# A computational survey of band gap and effective hole mass in crystals that contain chlorine

Using FLEUR at the LDA level, I obtained the band gap and effective hole mass for 15 crystals that contain chlorine, as tabulated below. Before these calculations, I relaxed the crystal structures with a different method, PBE+D3(BJ). The mean atomic mass is taken from the formula of each crystal and does not come from the computations.

```
crystal             mean atomic mass (u)  band gap (eV)  hole mass (mₑ)
MgCl2 (R-3m)                          32            5.2            1.20
AlCl3 (C2/m)                          33            4.9            1.51
CaCl2 (R-3m)                          37            4.9            1.11
ScCl3 (R-3)                           38            3.5            1.64
MgCdCl4 (C2/m)                        46            3.6            1.40
ZrNCl (R-3m)                          47            1.7            0.89
Zr2BrN2Cl (R3m)                       54            1.5            0.96
CuSbPCl (P3m1)                        63            0.4            0.61
CdHgCl4 (C2/m)                        76            2.1            1.21
HfNCl (R-3m)                          76            2.1            0.98
BiClO (P4/nmm)                        87            2.5            1.16
Bi2SCl2O (P-4m2)                      89            1.1            0.72
Bi2S2BrCl (Pmn2_1)                   100            1.7            0.74
Ag4I2BrCl (I4mm)                     100            0.8            0.44
Au2BrCl (I-4m2)                      127            1.5            0.36
```

ScCl3 shows the largest effective hole mass in the table, 1.64 mₑ, while Au2BrCl shows the smallest, 0.36 mₑ. A larger effective hole mass mostly goes along with a larger band gap in this set.

An exception is found for ScCl3 and MgCl2: the effective hole mass of ScCl3 is larger (1.64 mₑ against 1.20 mₑ), yet its band gap is smaller (3.5 eV against 5.2 eV). Among the crystals, 4 contain bromine. Their mean effective hole mass is 0.62 mₑ, compared with 1.13 mₑ for the others.